**Crystals of three elements: minimum direct gaps**

For a first look at crystals of three elements, the table shows the minimum direct gaps of 11 of them, as calculated with PBE0@PBE in GPAW. The crystal structures themselves come from an earlier relaxation with PBEsol, a separate method. The mean atomic mass is worked out from the formula, not from the calculations.

```
crystal	structure	minimum direct gap (eV)	mean atomic mass (u)
KClO4	P4_2/nmc	8.4	23
ZnSO4	F-43m	7.3	27
Al2Ge2O7	C2/c	6.3	28
BaSb2O6	P-31m	5.5	53
Al5GaN6	P3m1	5.5	24
Ga4SiO8	C2/m	5.2	33
GaAlN2	R-3m	4.9	31
ZnCd2Te3	I-4m2	2.3	112
YAlSe3	R-3c	2.2	71
Al3GaSb4	P-4m2	2.1	80
MgSiSb2	I-42d	2.1	74
```

As a general tendency, the minimum direct gap is smaller where the mean atomic mass is higher. BaSb2O6 and GaAlN2 go against this. With 53 u, BaSb2O6 has the higher mean atomic mass (for GaAlN2 it is 31 u), but the minimum direct gap of BaSb2O6, 5.5 eV, is larger than that of GaAlN2, 4.9 eV.